With PBE+D3(BJ) in CP2K, the band gap, effective hole mass and effective electron mass were calculated for 17 crystals that contain tellurium. The results are listed in the table. Unlike the other columns, the mean atomic mass is taken from the formula. No calculation is needed for it.

| crystal | band gap (eV) | hole mass (mₑ) | mean atomic mass (u) | electron mass (mₑ) |
|---|---|---|---|---|
| MgTe (zinc blende) | 2.25 | 0.38 | 75.95 | 0.161 |
| Na2Te (antifluorite) | 2.16 | 0.63 | 57.86 | 0.215 |
| Cs5KTe2H2 (I4/mmm) | 1.92 | 0.59 | 96.09 | 0.410 |
| Zn3CdTeSe2S (Cmm2) | 0.87 | 0.22 | 78.27 | 0.094 |
| Zn3CdTe2SeS (Cm) | 0.73 | 0.20 | 84.35 | 0.090 |
| Ga4TeSe2S (P2/m) | 0.71 | 0.22 | 74.56 | 0.118 |
| MgZn5Te3Se3 (P3m1) | 0.66 | 0.23 | 80.91 | 0.109 |
| LaInTe3 (P3m1) | 0.55 | 0.45 | 127.31 | 0.313 |
| Cd3TeSeS (Cm) | 0.51 | 0.18 | 95.98 | 0.069 |
| Cd2TeSe (P-4m2) | 0.48 | 0.13 | 107.85 | 0.049 |
| Bi4Sb4Te5SeS6 (Pm) | 0.47 | 0.23 | 111.61 | 0.188 |
| Ca2Sb2Te5 (P-3m1) | 0.41 | 0.19 | 106.85 | 0.143 |
| AlPTe2S2 (C2) | 0.39 | 0.88 | 62.88 | 0.567 |
| LaAlTe3 (P3m1) | 0.38 | 0.45 | 109.74 | 0.162 |
| LiAlTe2 (R3m) | 0.36 | 0.42 | 72.28 | 0.132 |
| In3TeSeS (Cm) | 0.36 | 0.21 | 97.18 | 0.099 |
| BiSbTe2S (R3m) | 0.34 | 0.15 | 123.60 | 0.132 |

At the top of the range in effective hole mass stands AlPTe2S2, with 0.88 mₑ. At the bottom stands Cd2TeSe, with 0.13 mₑ. In most cases, a larger effective hole mass goes with a larger effective electron mass. Exceptions may occur. One exception is Zn3CdTeSe2S compared with BiSbTe2S: Zn3CdTeSe2S has the larger effective hole mass of the two (0.22 mₑ against 0.15 mₑ), yet its effective electron mass is smaller (0.094 mₑ against 0.132 mₑ). The same kind of deviation is also seen when MgZn5Te3Se3 is compared with Ca2Sb2Te5. A larger effective hole mass is computed for MgZn5Te3Se3 (0.23 mₑ against 0.19 mₑ). Even so, a smaller effective electron mass is computed for MgZn5Te3Se3 (0.109 mₑ) than for Ca2Sb2Te5 (0.143 mₑ).